## Table: density, mean nearest-neighbour distance and formation energy for crystals of space group P1

Each row of the table is one of 16 crystals of space group P1. The density, mean nearest-neighbour distance and formation energy are given for each. The calculations used PET-OMat-S and were run in UPET 0.3.1.

| crystal | density (g/cm³) | mean nearest-neighbour distance (Å) | formation energy (eV/atom) |
|---|---|---|---|
| AlGa4In7As12 | 5.13 | 2.55 | -0.27 |
| Zn4TeSeS2 | 4.75 | 2.42 | -0.67 |
| Zr2HfSi3N8 | 5.52 | 1.81 | -1.18 |
| AlGaIn2AsP3 | 4.23 | 2.45 | -0.34 |
| Ag4SiGeS6 | 4.50 | 2.29 | -0.30 |
| Zn3CdHg2S6 | 5.38 | 2.41 | -0.55 |
| Zn2HgS3 | 5.83 | 2.37 | -0.42 |
| Zn2HgTe3 | 6.90 | 2.70 | -0.24 |
| In2SbAs | 5.37 | 2.73 | -0.16 |
| Ga6Sb2As3P | 5.03 | 2.48 | -0.26 |
| YZn2InSi2N6 | 5.29 | 1.87 | -0.79 |
| Y2AlGa3N6 | 5.18 | 1.99 | -1.00 |
| Ga4Sb2AsP | 5.02 | 2.49 | -0.22 |
| Al2TeSe2 | 3.95 | 2.44 | -0.70 |
| Zn2CdHgS4 | 5.12 | 2.41 | -0.58 |
| Zn2HgSe3 | 6.73 | 2.50 | -0.39 |

In this set, In2SbAs has the highest formation energy: -0.16 eV/atom. Zr2HfSi3N8 lies at the other end, with -1.18 eV/atom. Now compare mean nearest-neighbour distance and formation energy. Crystals with a larger mean nearest-neighbour distance mostly have a higher formation energy as well. This is a tendency, not a strict rule. Here is a case that breaks the rule. Al2TeSe2 has a mean nearest-neighbour distance of 2.44 Å, Ag4SiGeS6 one of 2.29 Å. So the mean nearest-neighbour distance is larger for Al2TeSe2. Its formation energy is -0.70 eV/atom, though, and that is lower than -0.30 eV/atom for Ag4SiGeS6. The values Zn2HgS3 -0.42 eV/atom, Zn2HgSe3 -0.39 eV/atom, Zn2HgTe3 -0.24 eV/atom form a clean series. Only one element changes, from group member to group member. The formation energy goes up at every step.